Calculated density of states near the Fermi level and work function of films with (100) faces

This table contains 8 films with (100) faces and their density of states near the Fermi level and work function, each calculated with PBEsol in GPAW.

```json
[
  {"crystal": "CaPd2As2(100)", "crystal structure": "I4/mmm", "film": "6.4 Å", "DOS within 0.2 eV of the Fermi level (states/eV per atom)": 0.4, "work function (eV)": 4.1},
  {"crystal": "CaN2(100)", "crystal structure": "I4/mmm", "film": "7.1 Å", "DOS within 0.2 eV of the Fermi level (states/eV per atom)": 0.5, "work function (eV)": 2.5},
  {"crystal": "NbReGe4(100)", "crystal structure": "C2/m", "film": "12.4 Å", "DOS within 0.2 eV of the Fermi level (states/eV per atom)": 0.7, "work function (eV)": 4.9},
  {"crystal": "La2Al6NiCu(100)", "crystal structure": "–", "film": "8 Å, Ni at the surface", "DOS within 0.2 eV of the Fermi level (states/eV per atom)": 0.7, "work function (eV)": 3.9},
  {"crystal": "FeCo2WP2(100)", "crystal structure": "Pmn2_1", "film": "5.4 Å", "DOS within 0.2 eV of the Fermi level (states/eV per atom)": 0.9, "work function (eV)": 4.9},
  {"crystal": "LiZr(100)", "crystal structure": "P4/nmm", "film": "7.5 Å", "DOS within 0.2 eV of the Fermi level (states/eV per atom)": 1.0, "work function (eV)": 3.1},
  {"crystal": "Co2Pd(100)", "crystal structure": "Immm", "film": "6.5 Å", "DOS within 0.2 eV of the Fermi level (states/eV per atom)": 1.0, "work function (eV)": 4.5},
  {"crystal": "RbO2(100)", "crystal structure": "–", "film": "10 Å, Rb at the surface", "DOS within 0.2 eV of the Fermi level (states/eV per atom)": 2.0, "work function (eV)": 3.8}
]
```

The work function varies without clear dependence on the density of states near the Fermi level in this table. Of the crystals listed, RbO2(100) has the highest density of states near the Fermi level (2.0 states/eV per atom) and CaPd2As2(100) the lowest density of states near the Fermi level (0.4 states/eV per atom).